## Crystals that contain copper compared by effective hole mass, effective electron mass and band gap

The table lists the effective hole mass, effective electron mass and band gap of 9 crystals that contain copper, calculated with PBE in VASP 6.6.1. Before these calculations, the structures were relaxed with PBEsol. Bear in mind that PBE usually gives band gaps below the measured values.

| crystal | structure | hole mass (mₑ) | electron mass (mₑ) | band gap (eV) |
|---|---|---|---|---|
| InCu7O4 | C2/m | 1.41 | 0.2 | 0.329 |
| ZnCu2GeS4 | I-42m | 0.28 | 0.1 | 0.455 |
| CuAgBr2 | R3m | 0.49 | 0.1 | 0.455 |
| ZrZn2Cu4GeS8 | Amm2 | 0.47 | 0.2 | 0.569 |
| LiIn2CuTe4 | I-4 | 0.21 | 0.1 | 0.715 |
| AlCuW2O8 | C2/c | 2.49 | 1.5 | 0.838 |
| RbTiCuN2 | P-4m2 | 1.47 | 0.4 | 0.906 |
| Cu4SeO | P-43m | 0.45 | 0.5 | 1.163 |
| K4CuAgP2 | C2/m | 1.96 | 0.4 | 1.182 |

The extremes of effective hole mass are AlCuW2O8 with 2.49 mₑ and LiIn2CuTe4 with 0.21 mₑ. There is a general tendency for the effective hole mass to increase with the effective electron mass. Cu4SeO and InCu7O4 go against this: Cu4SeO has the larger effective electron mass (0.5 mₑ against 0.2 mₑ), yet its effective hole mass is smaller (0.45 mₑ against 1.41 mₑ).